# Minimum direct gap and effective electron mass for crystals of space group P2_1

Calculations with r2SCAN in VASP supplied the minimum direct gap and effective electron mass shown here for 17 crystals of space group P2_1.

```
crystal	minimum direct gap (eV)	electron mass (mₑ)
SiGeN2O	4.5	0.42
ZnCd3Se4	1.2	0.10
NaAgGeS3	1.9	0.32
SiGeAs2O	1.4	0.38
ZrGeO4	3.9	0.58
ScTaO4	3.7	2.24
Pt2PN3	0.6	0.22
SiO2	6.3	0.55
WTeO6	2.2	0.54
KAgGeS3	2.4	0.45
Ge4SnC	0.7	0.08
Zn2SiGeN4	3.2	0.27
Si2PN3	2.7	0.54
SiCO4	7.4	0.55
Ge2PN3	1.8	0.57
LiAgGeS3	2.2	0.38
ZrHfO4	4.3	1.45
```

Across the table, minimum direct gap mostly increases along with effective electron mass, so a larger effective electron mass tends to mean a larger minimum direct gap. Consider Ge2PN3 and SiGeN2O. Although the effective electron mass of Ge2PN3 is larger (0.57 mₑ against 0.42 mₑ), its minimum direct gap is smaller: 1.8 eV against 4.5 eV. ScTaO4 is another exception: its effective electron mass is larger than that of SiCO4 (2.24 mₑ vs. 0.55 mₑ), yet its minimum direct gap is smaller (3.7 eV vs. 7.4 eV). Among all entries, ScTaO4 shows the largest effective electron mass (2.24 mₑ) and Ge4SnC the smallest (0.08 mₑ). No monotonic trend in effective electron mass appears down the group: LiAgGeS3 0.38 mₑ, NaAgGeS3 0.32 mₑ, KAgGeS3 0.45 mₑ. Similar effective electron mass need not mean similar minimum direct gap: SiO2 (0.55 mₑ, 6.3 eV) and Si2PN3 (0.54 mₑ, 2.7 eV) show this.